Surface energy and mean nearest-neighbour distance across films that contain hafnium

We worked through 8 films that contain hafnium in UPET, computing the surface energy and mean nearest-neighbour distance of each with PET-MAD-S 1.6, and the results went into the table below.

\begin{tabular}{lrrrr}
\hline
crystal & crystal structure & film & surface energy (J/m²) & mean nearest-neighbour distance (Å) \\
\hline
Hf3Sb2S3(10-10) & P-62m & 6.2 Å & 1.5 & 2.4958 \\
HfO2(001) & P2\_1/c & 7.9 Å & 1.6 & 1.9937 \\
Hf3C2N(100) & C2/m & 6.8 Å & 1.7 & 2.2558 \\
Hf4N3(100) & I4/mmm & 9.0 Å & 1.8 & 2.1978 \\
Hf2TiC3(110) & I4/mmm & 11.3 Å & 1.8 & 2.1957 \\
HfTiSi4(110) & F222 & 4.2 Å & 2.0 & 2.4471 \\
ZrHf5N6(10-10) & P-62m & 14.2 Å & 2.8 & 2.2066 \\
ZrHfTi2N4(11-20) & R-3m & 7.8 Å & 3.0 & 2.0779 \\
\hline
\end{tabular}

Here mean nearest-neighbour distance did not follow surface energy in either direction in any clear way. For surface energy, the range ran from 1.5 J/m² for Hf3Sb2S3(10-10) up to 3.0 J/m² for ZrHfTi2N4(11-20). The 4 crystals that contain nitrogen had a mean surface energy of 2.3 J/m², compared with 1.7 J/m² for the others.